Table of cohesive energies for crystals that contain arsenic

We calculated the cohesive energies of 7 crystals that contain arsenic. The method was RPA@HF, and the program was VASP 6.6.1. The atomic positions and cells had been relaxed with r2SCAN before these runs. The mean atomic mass needs no calculation. The formula fixes it. The calculations say nothing about whether each crystal can be made. Some of them exist only on paper.

```
crystal             cohesive energy (eV/atom)  mean atomic mass (u)
MgInAsSe (R3m)                          2.974                  73.3
AlInBAs3 (Cm)                           3.329                  62.9
AlInAsP (P3m1)                          3.247                  61.9
BeAl2SiAs4 (I-42m)                      3.493                  48.8
BAs (zinc blende)                       4.266                  42.9
B2AsP (Cm)                              4.564                  31.9
Li3As (Fm-3m)                           2.456                  23.9
```

Knowing the mean atomic mass of a crystal here does not tell us much about its cohesive energy. Of all crystals here, B2AsP has the highest cohesive energy. Its value is 4.564 eV/atom. The lowest cohesive energy belongs to Li3As, with 2.456 eV/atom. The cohesive energy averages 4.053 eV/atom over the 3 crystals that contain boron. Over the other crystals it averages 3.042 eV/atom.